## Computed defect formation energy and gap between filled and empty levels for point defects in crystals that contain sulfur

The table below lists the defect formation energy and gap between filled and empty levels of 6 point defects in crystals that contain sulfur, which I calculated with PBE+D3(BJ) in Quantum ESPRESSO 7.5.

```
crystal   crystal structure                                                                                defect  defect formation energy (eV)  gap between filled and empty levels (eV)
Sn2Se3S                C2/m                                      S-on-Se antisite (site 2 of 3), cell of 24 atoms                          -0.2                                     0.565
SbSI                   Pnma                                                      S interstitial, cell of 25 atoms                           1.3                                     1.077
SnSeS                  P3m1                                            Se vacancy (site 2 of 3), cell of 35 atoms                           1.4                                     0.336
Be3CS                  P3m1  Be vacancy (6-fold site), −1.2% biaxial strain in the (0001) plane, cell of 34 atoms                           2.1                                     0.000
Sb2SeSI2             Pmn2_1                                            Sb vacancy (5-fold site), cell of 23 atoms                           2.8                                     0.100
CuBiSCl2               Cmcm                                                     Bi interstitial, cell of 31 atoms                           3.2                                     0.000
```

Of the crystals in the table, the Bi interstitial in CuBiSCl2 has the highest defect formation energy (3.2 eV) and the S-on-Se antisite in Sn2Se3S the lowest (-0.2 eV). In general, the gap between filled and empty levels is smaller where the defect formation energy is higher, though not in every case. For the S interstitial in SbSI and the S-on-Se antisite in Sn2Se3S, the trend is reversed: the S interstitial in SbSI has the higher defect formation energy of the two (1.3 eV and -0.2 eV), but the gap between filled and empty levels of the S interstitial in SbSI (1.077 eV) is larger than that of the S-on-Se antisite in Sn2Se3S (0.565 eV).

The defect energies are for neutral defects, taking the pure elements as the source and sink of exchanged atoms.